### Results for crystals that contain lanthanum: formation energy and mean nearest-neighbour distance

The formation energy and mean nearest-neighbour distance in this table rest on calculations with PBE in Quantum ESPRESSO and cover 11 crystals that contain lanthanum. The formula gives the mean atomic mass directly. It is not an outcome of the calculations.

```
crystal              formation energy (eV/atom)  mean nearest-neighbour distance (Å)  mean atomic mass (u)
La2Ti2O7 (Fd-3m)                        −3.2908                               2.0769                    44
La2YGaO6 (R-3)                          −3.0132                               2.1230                    53
LaYNi2S6 (P4/mmm)                       −0.9360                               2.4252                    54
LaLuGa2O6 (P4/mmm)                      −2.4424                               2.0741                    55
LaZrNO2 (Pmma)                          −2.6181                               2.1629                    55
LaY4N5 (R-3m)                           −1.6150                               2.4822                    56
KLaBrCl3 (R3m)                          −2.2207                               2.9585                    61
La5YO9 (R3)                             −3.3992                               2.3811                    62
LaSc3 (Fm-3m)                            0.1016                               3.2942                    68
La2CdSi (Amm2)                          −0.4575                               2.9876                   105
La2Y2Bi3Sb (P4/mmm)                     −1.0186                               3.2266                   151
```

In most pairs of crystals, the one with the higher mean atomic mass also has the larger mean nearest-neighbour distance. LaLuGa2O6 runs against this trend. Its mean atomic mass is higher than that of La2YGaO6 (55 u against 53 u), yet its mean nearest-neighbour distance is smaller (2.0741 Å against 2.1230 Å). A further exception involves La5YO9 and LaY4N5: La5YO9 has the higher mean atomic mass (62 u against 56 u), yet its mean nearest-neighbour distance of 2.3811 Å is smaller than the 2.4822 Å of LaY4N5. The mean nearest-neighbour distance ranges from 2.0741 Å for LaLuGa2O6 to 3.2942 Å for LaSc3.

These calculations say nothing about whether every crystal listed here can be made, and some are known only on paper.